The table below gives the calculated minimum optical phonon frequency, maximum zone-centre phonon frequency without LO shift and mean nearest-neighbour distance of 21 crystals of the Cu3Au type, obtained with PBEsol in GPAW 26.7.0.

| crystal | min. optical phonon at Γ (cm⁻¹) | max. phonon at Γ, no LO shift (cm⁻¹) | mean nearest-neighbour distance (Å) |
|---|---|---|---|
| FeNi3 | 212 | 290 | 2.47 |
| TaCo3 | 174 | 270 | 2.54 |
| GaFe3 | 193 | 302 | 2.56 |
| Fe3Pd | 154 | 299 | 2.60 |
| MnZn3 | 154 | 248 | 2.64 |
| CrIr3 | 127 | 187 | 2.67 |
| GaIr3 | 86 | 200 | 2.71 |
| ZnPt3 | 112 | 198 | 2.74 |
| Zn3Au | 82 | 182 | 2.74 |
| Pd3Pt | 141 | 227 | 2.75 |
| AgPt3 | 124 | 205 | 2.79 |
| AgW3 | 136 | 215 | 2.81 |
| Ir3Pb | 70 | 173 | 2.82 |
| Mg3Ni | 125 | 340 | 2.90 |
| MgTi3 | 172 | 309 | 2.90 |
| LaPd3 | 101 | 160 | 2.94 |
| YAl3 | 182 | 299 | 2.99 |
| LaGa3 | 57 | 176 | 3.11 |
| NaHg3 | 42 | 158 | 3.19 |
| CaSn3 | 41 | 185 | 3.31 |
| NaPb3 | 52 | 146 | 3.42 |

The mean nearest-neighbour distance generally runs against the minimum optical phonon frequency: where one is higher, the other is usually smaller. Not every pair fits. YAl3 has a minimum optical phonon frequency of 182 cm⁻¹ and GaIr3 one of 86 cm⁻¹, yet the mean nearest-neighbour distance of YAl3 (2.99 Å) is larger than that of GaIr3 (2.71 Å). A second case of this kind involves MgTi3 and ZnPt3: with a minimum optical phonon frequency of 172 cm⁻¹ against 112 cm⁻¹, MgTi3 has the higher minimum optical phonon frequency of the two, but a mean nearest-neighbour distance of 2.90 Å, which is larger than the 2.74 Å found for ZnPt3. The mean nearest-neighbour distance ranges from 2.47 Å for FeNi3 to 3.42 Å for NaPb3.